### Minimum direct gaps across crystals of two elements, calculated values

I ran PBE+D3(BJ) calculations in Quantum ESPRESSO for 13 crystals of two elements and collected their minimum direct gaps in the table below. Before these calculations, all structures had been relaxed with r2SCAN. Unlike the calculated columns, the mean atomic mass needs nothing beyond the formula.

| crystal | mean atomic mass (u) | minimum direct gap (eV) |
|---|---|---|
| InP (wurtzite) | 72.90 | 0.6 |
| GaAs (zinc blende) | 72.32 | 0.5 |
| K3Sb (P6_3/mmc) | 59.76 | 0.5 |
| CdP2 (P4_32_12) | 58.12 | 1.6 |
| CdP2 (Pna2_1) | 58.12 | 1.7 |
| SbO2 (C2/c) | 51.25 | 2.4 |
| ZnS (P4_2/mnm) | 48.72 | 2.3 |
| Na3Sb (P6_3/mmc) | 47.68 | 0.5 |
| ZnF2 (rutile) | 34.46 | 3.6 |
| AlN (zinc blende) | 20.49 | 4.2 |
| SiC (P3m1) | 20.05 | 3.1 |
| B6P (R-3m) | 13.69 | 2.5 |
| LiF (rock salt) | 12.97 | 9.3 |

Crystals with a larger minimum direct gap tend to have a lower mean atomic mass, though not in every case. Not every crystal fits. Compared with Na3Sb, CdP2 (Pna2_1) has a larger minimum direct gap (1.7 eV versus 0.5 eV) but a higher mean atomic mass (58.12 u versus 47.68 u).